### Notes on crystals of space group Pmn2_1: effective hole mass, band gap and effective electron mass

The table below covers 6 crystals of space group Pmn2_1. Its columns give the effective hole mass, band gap and effective electron mass. None of these values was measured. They come from PBE calculations in SIESTA.

| crystal | hole mass (mₑ) | band gap (eV) | electron mass (mₑ) |
|---|---|---|---|
| NbBiO4 | 1.357 | 3.2 | 1.9 |
| NbVO5 | 2.310 | 1.8 | 1.6 |
| ZrMoO5 | 3.468 | 0.9 | 1.1 |
| Li2AlAgN2 | 1.776 | 0.3 | 0.3 |
| Al2PCl | 0.472 | 0.6 | 0.3 |
| In2PCl | 0.612 | 0.5 | 0.3 |

NbBiO4 has the largest band gap in the table, at 3.2 eV. Li2AlAgN2 has the smallest band gap, at 0.3 eV. In most cases a larger band gap goes with a larger effective electron mass. Among the crystals that contain oxygen, 3 in all, the mean band gap is 2.0 eV. Among the others it is 0.5 eV.